## Elastic constant C11, minimum direct gap, elastic constant C13 and elastic constant C44 of crystals that contain sulfur from calculation

Below are 10 crystals that contain sulfur. For each one, VASP calculations at the LDA level give the elastic constant C11, minimum direct gap, elastic constant C13 and elastic constant C44 shown.

\begin{tabular}{lrrrr}
\hline
crystal & C11 (GPa) & minimum direct gap (eV) & C13 (GPa) & C44 (GPa) \\
\hline
Cd2SeS (R3m) & 91 & 0.54 & 45.59 & 14.5 \\
CdS (wurtzite) & 93 & 1.03 & 51.06 & 15.6 \\
NaTaSeS (P-6m2) & 175 & 1.04 & 43.87 & 44.4 \\
Zn3CdSe3S (R3m) & 112 & 1.10 & 46.97 & 23.0 \\
ZrTiSn2S2O4 (I4mm) & 214 & 1.16 & 79.19 & 23.6 \\
BiPS4 (I-4) & 65 & 1.20 & 30.50 & 12.4 \\
Zn2CdS3 (P3m1) & 118 & 1.40 & 52.50 & 23.7 \\
Zn2SeS (R3m) & 131 & 1.45 & 47.33 & 29.3 \\
Mg5SeS4 (I4/mmm) & 154 & 2.58 & 41.48 & 53.9 \\
NaYS2 (R-3m) & 120 & 2.86 & 29.22 & 30.6 \\
\hline
\end{tabular}

As the elastic constant C44 rises, the elastic constant C11 tends to rise too. The tendency breaks for NaYS2 and ZrTiSn2S2O4. With 30.6 GPa against 23.6 GPa, the elastic constant C44 of NaYS2 is higher, yet its elastic constant C11 (120 GPa) is lower than that of ZrTiSn2S2O4 (214 GPa). The elastic constant C44 is highest for Mg5SeS4, at 53.9 GPa, and lowest for BiPS4, at 12.4 GPa. ZrTiSn2S2O4 and Zn2CdS3 have nearly the same elastic constant C44 (23.6 GPa and 23.7 GPa) but clearly different elastic constants C11: 214 GPa and 118 GPa.